# Table of calculated density of states near the Fermi level and work function for films that contain silicon

Calculations with CP2K at the PBE level yielded the density of states near the Fermi level and work function reported below for 13 films that contain silicon. Prior to these calculations, all structures were relaxed with PBEsol.

```
crystal           crystal structure                     film  DOS within 0.2 eV of the Fermi level (states/eV per atom)  work function (eV)
NbWSi4(100)                    C2/m                   12.0 Å                                                       0.50               4.356
TaFe2MoSi4(001)                   –   9 Å, Ta at the surface                                                       0.64               3.625
TaSi2(0001)                  P6_422                    6.6 Å                                                       0.81               4.368
HfTiSi4(001)                      –   8 Å, Hf at the surface                                                       0.54               3.628
WSi2(101)                    I4/mmm                   14.8 Å                                                       0.36               5.163
WSiGe(100)                   P4/nmm                    8.1 Å                                                       0.55               4.775
TiIrSi2(010)                 P2_1/m                    6.0 Å                                                       0.68               4.763
NiPdSi2(010)                 Pmc2_1                   17.5 Å                                                       0.41               4.276
Ti2AlSi3(010)                  Amm2                    5.4 Å                                                       0.95               4.373
ZrTiSi4(110)                   F222                    8.5 Å                                                       0.60               4.020
Zr3Hf4NbSi8(001)                  –  12 Å, Nb at the surface                                                       0.49               3.600
PtSi(100)                      Pnma                    8.4 Å                                                       0.36               5.023
WMoSi4(101)                  P4/mmm                    5.9 Å                                                       0.63               5.061
```

The work function ranges from 3.600 eV for Zr3Hf4NbSi8(001) to 5.163 eV for WSi2(101). Comparing the work function with the density of states near the Fermi level, we find no clear trend in this table. The work function of NbWSi4(100) (4.356 eV) is close to that of Ti2AlSi3(010) (4.373 eV), yet the two differ markedly in density of states near the Fermi level, with 0.50 states/eV per atom against 0.95 states/eV per atom. For the 4 crystals that contain tungsten, the mean work function amounts to 4.839 eV, whereas the other crystals have a mean of 4.186 eV.